The formation energy, density and volume per atom of 16 crystals of space group R-3m that contain oxygen are given in the table below. None of these values is measured: each was calculated with PBEsol in the unnamed plane-wave code.

```
crystal      formation energy (eV/atom)  density (g/cm³)  volume per atom (Å³)
KSbO2                            -1.231              4.9                 16.36
BaPt4O8                          -0.788              8.3                 16.14
BaPd4O8                          -0.809              5.6                 15.69
SrPd4O8                          -0.803              5.5                 14.83
Ca3Ta2O8                         -2.977              5.5                 14.30
CaPd4O8                          -0.797              5.5                 13.91
Zn2Sn3O5                         -0.966              7.2                 13.13
NiAgO2                           -0.622              7.4                 11.10
GaCuO2                           -1.377              6.3                 10.90
Zr3HfO8                          -3.481              7.4                 10.79
Zr2Hf2NbO10                      -3.257              8.3                 10.63
NaWO2                            -1.625              9.7                 10.24
Ti4C3O                           -1.407              5.1                  9.88
VSiO2                            -1.809              4.8                  9.51
Mg3Zn2O5                         -2.206              5.0                  9.49
Mg3ZnO4                          -2.417              4.4                  9.44
```

NaWO2 comes out with the highest density in the table, 9.7 g/cm³, whilst Mg3ZnO4 has the lowest density, 4.4 g/cm³. The density and the volume per atom do not appear to be related in any obvious way here. Density is the mean atomic mass divided by the volume per atom. With the mass in u and the volume in Å³, multiplying by 1.6605 gives the density in g/cm³.